### A table of maximum zone-centre phonon frequency without LO shift, density of states near the Fermi level and minimum optical phonon frequency for crystals that contain boron

For 12 crystals that contain boron, maximum zone-centre phonon frequency without LO shift, density of states near the Fermi level and minimum optical phonon frequency were computed with VASP at the PBEsol level and are collected below.

| crystal | max. phonon at Γ, no LO shift (cm⁻¹) | DOS within 0.2 eV of the Fermi level (states/eV per atom) | min. optical phonon at Γ (cm⁻¹) |
|---|---|---|---|
| LiNiBC (P4/nmm) | 1238.88 | 0.654 | -80.88 |
| GaBSb2 (P3m1) | 543.30 | 0.104 | 48.51 |
| Cd3BN3 (P4/mmm) | 1667.44 | 0.082 | 49.05 |
| InBAs2 (P-4m2) | 572.21 | 0.046 | 69.05 |
| InBN2 (Cm) | 1041.66 | 0.031 | 82.82 |
| ReB2 (P6_3/mmc) | 799.90 | 0.209 | 152.21 |
| Li2YB2C (I4/mmm) | 1403.85 | 0.314 | 152.41 |
| WMoSiB (P3m1) | 685.12 | 0.667 | 171.11 |
| B2AsN (P3m1) | 949.96 | 0.052 | 173.48 |
| TaNbB2 (P4/mmm) | 605.51 | 0.201 | 183.98 |
| MoB4 (Immm) | 882.76 | 0.082 | 333.10 |
| MoB (WC type) | 607.48 | 0.889 | 451.60 |

With 0.889 states/eV per atom, the density of states near the Fermi level of MoB is the highest in the set. At the other end, InBN2 has 0.031 states/eV per atom. In this set, density of states near the Fermi level and minimum optical phonon frequency appear unrelated.

A mean density of states near the Fermi level of 0.546 states/eV per atom is found for the 3 crystals that contain molybdenum. The remaining crystals average 0.188 states/eV per atom. With a density of states near the Fermi level of 0.654 states/eV per atom, LiNiBC is close to WMoSiB (0.667 states/eV per atom). Their minimum optical phonon frequencies, however, are -80.88 cm⁻¹ and 171.11 cm⁻¹. Negative entries in the phonon frequency table denote imaginary frequencies, indicating that the structure is not stable in this form.